### Mean nearest-neighbour distance, c-axis phonon-limited resistivity at 300 K, density of states near the Fermi level and electron–phonon coupling constant across crystals that contain silver

The following table gives mean nearest-neighbour distance, c-axis phonon-limited resistivity at 300 K, density of states near the Fermi level and electron–phonon coupling constant for 14 crystals that contain silver. The values were obtained from r2SCAN calculations performed with the unnamed plane-wave code.

| crystal | structure | mean nearest-neighbour distance (Å) | c-axis phonon-limited resistivity at 300 K (μΩ cm) | DOS within 0.2 eV of the Fermi level (states/eV per atom) | electron–phonon coupling λ |
|---|---|---|---|---|---|
| Cu5Ag | P4/mmm | 2.53 | 2 | 0.286 | 0.2 |
| Al3NiAgIr | P4mm | 2.56 | 10 | 0.232 | 0.3 |
| Ga2Cu3Ag | P3m1 | 2.59 | 9 | 0.283 | 0.5 |
| SrCuAgGe2 | I-4m2 | 2.70 | 9 | 0.306 | 0.3 |
| AgPd | WC type | 2.82 | 3 | 0.450 | 0.1 |
| Ti2Ag | I4/mmm | 2.83 | 18 | 0.587 | 0.3 |
| Ag3Pt | P6_3/mmc | 2.84 | 2 | 0.269 | 0.1 |
| Ag3Pd | P6_3/mmc | 2.84 | 2 | 0.262 | 0.1 |
| Ag3Pt | I4/mmm | 2.86 | 3 | 0.268 | 0.1 |
| AgAu | P3m1 | 2.88 | 4 | 0.262 | 0.2 |
| Ag3Au | I4/mmm | 2.90 | 2 | 0.261 | 0.2 |
| InAgAu2 | I-4m2 | 2.91 | 11 | 0.278 | 0.5 |
| InAg | WC type | 2.95 | 13 | 0.261 | 0.6 |
| Y3Zn2Ag | P4/mmm | 3.09 | 58 | 0.771 | 0.5 |

In general, the c-axis phonon-limited resistivity at 300 K is higher where the electron–phonon coupling constant is larger, although the trend is not strict. The tendency does not hold for Cu5Ag and AgPd. Although Cu5Ag has a larger electron–phonon coupling constant (0.2, against 0.1 for AgPd), its c-axis phonon-limited resistivity at 300 K of 2 μΩ cm is lower than the 3 μΩ cm of AgPd.